We calculate the mean nearest-neighbour distance and effective electron mass of 18 crystals that contain phosphorus with r2SCAN+D3(BJ), using VASP, and collect the values in the table below.

```
crystal               mean nearest-neighbour distance (Å)  electron mass (mₑ)
P2Se3 (P2_1/c)                                      2.282               0.970
AsPTe3 (C2/m)                                       2.646               0.133
Al3Ga3Sb2As3P (P31m)                                2.442               0.270
GaIn2As2P (I-4m2)                                   2.508               0.044
Al4AsP3 (R3m)                                       2.368               0.320
Al2SbP (P-4m2)                                      2.466               0.263
Zn2PI (P3m1)                                        2.397               0.221
KSrIn3P4 (P-43m)                                    2.757               0.100
Al8Sb4AsP3 (I-4m2)                                  2.469               0.238
Al3PN2 (Amm2)                                       1.927               0.257
PI3 (R-3)                                           2.490               0.789
Mg2SiPbP4 (I-4)                                     2.359               0.352
Al4Sb2AsP (P-42m)                                   2.479               0.223
AlB3P4 (Imm2)                                       1.910               0.251
AsP2H5O10 (P-1)                                     1.247               0.933
Mg2PI (R3m)                                         2.530               0.222
B2PN (Cmm2)                                         1.557               0.416
Al2B2P3N (Fmm2)                                     1.869               0.360
```

- Ranking the crystals by mean nearest-neighbour distance and by effective electron mass gives broadly opposite orders, with a larger mean nearest-neighbour distance usually meaning a smaller effective electron mass.
- Counter to this tendency, the effective electron mass of PI3 (0.789 mₑ) is larger than that of AlB3P4 (0.251 mₑ), even though the mean nearest-neighbour distance of PI3 is larger (2.490 Å vs 1.910 Å).
- The largest mean nearest-neighbour distance belongs to KSrIn3P4 (2.757 Å), the smallest to AsP2H5O10 (1.247 Å).
- For Al2SbP and PI3, the effective electron mass differs clearly (0.263 mₑ and 0.789 mₑ), although the mean nearest-neighbour distance is nearly the same (2.466 Å and 2.490 Å).